## Results for crystals that contain phosphorus: elastic constant C33 and elastic constant C44

This table holds the elastic constant C33 and elastic constant C44 of 10 crystals that contain phosphorus. All values were computed in UPET at the PET-OMat-S level.

```
crystal	structure	C33 (GPa)	C44 (GPa)
InB3P4	P-4m2	207	72.99
In4B4AsP3N4	P3m1	317	48.51
Ga5SbAs2P2	I-4m2	96	48.49
Ba2Pd4Ge3P	P4mm	110	43.78
Al3Sb2P	I-4m2	85	40.90
Al2PN	P-3m1	315	29.90
CsRe2P2	I4/mmm	59	18.48
Al4In2As5P	P3m1	112	9.04
K4PbP2	R-3m	29	7.65
Li2FeP2Te6	P312	31	5.48
```

No crystal here has an elastic constant C44 above that of InB3P4, which is 72.99 GPa, and none has one below that of Li2FeP2Te6, which is 5.48 GPa. In most cases a crystal whose elastic constant C44 is higher than another's also has an elastic constant C33 that is higher. This does not hold for Ga5SbAs2P2 against Al2PN. With 48.49 GPa its elastic constant C44 is higher than the 29.90 GPa of Al2PN, but its elastic constant C33 is lower: 96 GPa compared with 315 GPa. With an elastic constant C44 of 48.51 GPa for In4B4AsP3N4 and 48.49 GPa for Ga5SbAs2P2, the two are close in elastic constant C44. Their elastic constants C33, 317 GPa and 96 GPa, are not.